## Calculated work function and density of states near the Fermi level for films that contain barium

The table covers 12 films that contain barium. For each one it lists the work function and density of states near the Fermi level, as calculated in VASP 6.6.1 with PBEsol.

| crystal | crystal structure | film | work function (eV) | DOS within 0.2 eV of the Fermi level (states/eV per atom) |
|---|---|---|---|---|
| BaCo2As2(101) | I4/mmm | 11.0 Å | 4.083 | 0.824 |
| Ba3Mn6As2P4(101) | – | 11 Å, As at the surface | 4.078 | 0.713 |
| Rb3Ba2O10(100) | – | 10 Å, Ba at the surface | 3.627 | 1.799 |
| Ba5Mg3In2Ge5(100) | – | 12 Å, In at the surface | 3.270 | 0.371 |
| BaSi2(11-20) | P6/mmm | 16.4 Å | 3.134 | 0.433 |
| Ba2SiGe(010) | – | 8 Å, Si at the surface | 3.112 | 0.878 |
| BaLi2Ga2(100) | I4/mmm | 9.9 Å | 2.815 | 0.456 |
| BaSr(010) | Cmmm | 16.8 Å | 2.613 | 1.173 |
| Ba2Sr7(10-11) | – | 10 Å, Sr at the surface | 2.500 | 1.454 |
| CsBa2(110) | – | 8 Å, Ba at the surface | 2.457 | 1.926 |
| BaSrLa2(11-20) | – | 8 Å, Ba at the surface | 2.451 | 1.865 |
| Rb4K11Ba6Sb9(100) | – | 9 Å, Rb at the surface | 2.412 | 0.248 |

- Knowing the work function of a crystal here tells you little about its density of states near the Fermi level.
- The 3 crystals that contain strontium have a mean work function of 2.521 eV. For the others the mean is 3.221 eV.
- The largest work function in the table belongs to BaCo2As2(101), at 4.083 eV, and the smallest to Rb4K11Ba6Sb9(100), at 2.412 eV.